### Calculated bulk modulus and Poisson's ratio for crystals of space group P4/mmm that contain sulfur

The bulk modulus and Poisson's ratio given here for 10 crystals of space group P4/mmm that contain sulfur are results of PET-OMat-S calculations carried out with UPET. Values of the mean atomic mass derive from the formula rather than from the calculations.

```
crystal	mean atomic mass (u)	bulk modulus (GPa)	Poisson's ratio
Hg3SnTe2S2	130.0	47.7	0.3541
Cd3SnTe2S2	96.9	50.1	0.3093
GeSnS2	63.9	51.5	0.2740
Sn3PbSe2S2	98.2	47.8	0.2897
MgPbSeS	85.6	53.8	0.2530
SnPb3Te2S2	132.5	47.3	0.2974
Pb2TeS	143.5	46.8	0.2915
Ge2TeS	76.2	51.8	0.2546
Zn2In2Se3S	78.7	60.6	0.3014
Sn2TeS	99.3	46.0	0.3051
```

- The mean atomic mass mostly decreases as the bulk modulus increases.
- MgPbSeS does not follow this tendency. Compared with GeSnS2, it has the higher bulk modulus (53.8 GPa against 51.5 GPa), but the higher mean atomic mass (85.6 u against 63.9 u).
- A similar bulk modulus does not imply a similar mean atomic mass: Sn3PbSe2S2 and SnPb3Te2S2 have 47.8 GPa and 47.3 GPa but 98.2 u and 132.5 u.
- The highest bulk modulus in the table is found for Zn2In2Se3S (60.6 GPa), the lowest for Sn2TeS (46.0 GPa).